The band gap, minimum optical phonon frequency, bulk modulus and formation energy of 7 crystals of space group I4_1md were calculated with PBE. The program was VASP. The results are in the table.

| crystal | band gap (eV) | min. optical phonon at Γ (cm⁻¹) | bulk modulus (GPa) | formation energy (eV/atom) |
|---|---|---|---|---|
| Ba2O3 | 2.96 | 43.5 | 55.17 | -2.0580 |
| CaMgHN | 1.59 | 46.1 | 67.86 | -0.6094 |
| YTaO4 | 3.32 | 76.0 | 175.80 | -3.1978 |
| NbBi | 0.00 | 82.0 | 108.77 | 0.2932 |
| B2TeS2 | 1.81 | 90.4 | 67.27 | -0.1333 |
| TaAs | 0.00 | 120.2 | 176.21 | -0.5306 |
| NbP | 0.00 | 179.4 | 188.70 | -1.0329 |

Crystals with a higher minimum optical phonon frequency mostly have a smaller band gap. Not every pair follows the trend. Take YTaO4 and Ba2O3, with a minimum optical phonon frequency of 76.0 cm⁻¹ and 43.5 cm⁻¹. The band gap values are 3.32 eV and 2.96 eV. So the band gap of YTaO4 is larger, against the trend.

The band gaps here come from PBE. These are usually smaller than measured band gaps.